9 crystals of space group R3m, each with its minimum optical phonon frequency and volume per atom. The numbers come from my SevenNet-0+D3(BJ) calculations in SevenNet.

```
crystal   min. optical phonon at Γ (cm⁻¹)  volume per atom (Å³)
AgAsNF                             -65.16                  13.1
Mg2Sn3O5                           -30.73                  15.4
GaInSe2                             34.86                  27.3
Ga2TeSe                             36.55                  27.1
AlGa4As5                            40.50                  22.9
InAlSb2                             45.06                  32.0
In2AsP                              54.25                  26.8
Ga2AsP                              73.65                  21.4
Al2AsP                              95.22                  21.5
```

The volume per atom does not track the minimum optical phonon frequency here, as far as I can see. 3 crystals contain phosphorus. Their minimum optical phonon frequency averages 74.37 cm⁻¹, against 10.18 cm⁻¹ for the remaining ones. In this table I list a negative frequency where the mode is imaginary. An imaginary mode means the structure is not stable in this form.